Here are 11 crystals of space group Pmm2. Their densities of states near the Fermi level were calculated with PBE in Quantum ESPRESSO. Mean atomic masses are from the formulas, not from the runs.

| crystal | DOS within 0.2 eV of the Fermi level (states/eV per atom) | mean atomic mass (u) |
|---|---|---|
| CoNiCuIr | 1.176 | 93.3 |
| TaWN2 | 0.405 | 98.2 |
| Cu6GeSn | 0.274 | 71.6 |
| TaCrN2 | 0.451 | 65.2 |
| In3Au4Sn | 0.315 | 156.4 |
| TiVCu2 | 0.790 | 56.5 |
| ZnFeNiAg | 0.819 | 71.9 |
| InBSbAs | 0.482 | 80.6 |
| ScZrTaV | 1.079 | 92.0 |
| ZrCrS2 | 0.525 | 51.8 |
| ZrVCu6 | 0.566 | 65.4 |

Here the mean atomic mass and the density of states near the Fermi level look unrelated. Similar mean atomic mass does not mean similar density of states near the Fermi level: Cu6GeSn and ZnFeNiAg have 71.6 u and 71.9 u, but 0.274 states/eV per atom and 0.819 states/eV per atom. The highest density of states near the Fermi level belongs to CoNiCuIr (1.176 states/eV per atom) and the lowest to Cu6GeSn (0.274 states/eV per atom).